**Calculated transverse speed of sound and volume per atom for crystals that contain silicon**

The table below lists 7 crystals that contain silicon. For each crystal it gives the transverse speed of sound and volume per atom. All values were calculated with MACE-MPA-0 in MACE.

```
crystal      structure  transverse speed of sound (km/s)  volume per atom (Å³)
CoNi2Si4Ge2       Imm2                               2.9                 14.05
ThHfSi2O8        I-4m2                               3.2                 12.38
HfPt7Si8            Pm                               2.1                 15.68
SiO2            P6_222                               3.9                 13.98
WSiC2           Pmn2_1                               3.2                 11.49
VCo2Si6          P-3m1                               3.7                 13.71
ScTaSi2O8          I-4                               4.0                  9.74
```

There is a tendency in the table. Crystals with a larger volume per atom generally show a lower transverse speed of sound. It holds for most crystals, but not necessarily for all. Take SiO2 and WSiC2 as a counterexample. Their volume per atom values are 13.98 Å³ and 11.49 Å³. Their transverse speed of sound values are 3.9 km/s and 3.2 km/s. So SiO2 has the larger volume per atom, but its transverse speed of sound is higher. A calculation does not prove that a crystal can be made. Some of these crystals exist only on paper.